Listed below are the volume per atom, density and band gap of 7 crystals of space group Pmc2_1, as calculated using LDA and the CP2K code. With LDA, calculated band gaps are typically lower than their measured counterparts.

```
crystal	volume per atom (Å³)	density (g/cm³)	band gap (eV)
VCrAs2	13.8	7.590	0.0
Fe2SeS	12.5	7.423	0.0
Ti2SeS	15.4	5.562	0.0
GaInN2	13.1	6.727	0.6
GaAlAs2	22.3	4.597	1.0
ScInN2	14.5	5.389	1.8
ZnCdSe2	24.5	5.682	0.7
```

The density is highest for VCrAs2 (7.590 g/cm³) and lowest for GaAlAs2 (4.597 g/cm³). As a rule, though not without exceptions, crystals whose density is higher have a smaller band gap. Not all crystals follow this pattern. The density is higher for GaInN2 (6.727 g/cm³) than for Ti2SeS (5.562 g/cm³), whereas the band gap of GaInN2 (0.6 eV) is larger than that of Ti2SeS (0.0 eV).